# Computed work function and density of states near the Fermi level across films that contain aluminium

For each of 7 films that contain aluminium, the table gives the work function and density of states near the Fermi level as calculated with PBE+D3 in CP2K 2026.2. The geometries used were relaxed with PBE in advance.

| crystal | crystal structure | film | work function (eV) | DOS within 0.2 eV of the Fermi level (states/eV per atom) |
|---|---|---|---|---|
| AlAg(100) | P2/m | 8.6 Å | 4.190 | 0.404 |
| CaAlSi(11-20) | P-6m2 | 4.2 Å | 3.887 | 1.023 |
| MgAlAg2(110) | Heusler | 6.9 Å | 4.252 | 0.341 |
| Lu2Al2InAs(010) | Amm2 | 4.2 Å | 3.668 | 0.633 |
| LiAl3(111) | Cu3Au type | 11.6 Å | 4.172 | 0.416 |
| Al2Si(10-10) | CdI2 type | 17.2 Å | 4.351 | 0.381 |
| Al4Cu(001) | C2/m | 5.9 Å | 4.605 | 0.403 |

As a tendency, a higher density of states near the Fermi level goes with a smaller work function. Al4Cu(001) and MgAlAg2(110) run against this: Al4Cu(001) has the higher density of states near the Fermi level (0.403 states/eV per atom against 0.341 states/eV per atom), yet its work function is larger, 4.605 eV against 4.252 eV. Values of density of states near the Fermi level range from 0.341 states/eV per atom for MgAlAg2(110) to 1.023 states/eV per atom for CaAlSi(11-20).